**Crystals of space group I-4 compared by elastic constant C33, longitudinal speed of sound and shear modulus**

Tabulated are calculated elastic constant C33, longitudinal speed of sound and shear modulus (PBEsol, the unnamed code) for 12 crystals of space group I-4.

| crystal | C33 (GPa) | longitudinal speed of sound (km/s) | shear modulus (GPa) |
|---|---|---|---|
| SiGe5N8 | 287 | 8.0 | 106.42 |
| LiAl2AgSe4 | 61 | 4.1 | 17.87 |
| SrCdSn2P4 | 42 | 3.7 | 9.52 |
| Hg2GeSnAs4 | 78 | 3.7 | 26.06 |
| InAg2BS4 | 97 | 4.6 | 19.87 |
| TiZnCuAgS4 | 91 | 4.8 | 16.25 |
| ZrHfSiGeO8 | 337 | 7.3 | 98.20 |
| Si4GeC5 | 378 | 10.9 | 179.03 |
| GaCuHg2Se4 | 74 | 3.5 | 20.68 |
| GaCuHg2Te4 | 62 | 3.2 | 19.03 |
| Li2InBS4 | 69 | 5.2 | 23.32 |
| AlCu2BSe4 | 122 | 5.1 | 38.22 |

A higher shear modulus tends to go with a higher elastic constant C33. An exception is Li2InBS4: its shear modulus is higher than that of TiZnCuAgS4 (23.32 GPa against 16.25 GPa), yet its elastic constant C33 is lower (69 GPa against 91 GPa). The shear modulus is highest for Si4GeC5, at 179.03 GPa, and lowest for SrCdSn2P4, at 9.52 GPa.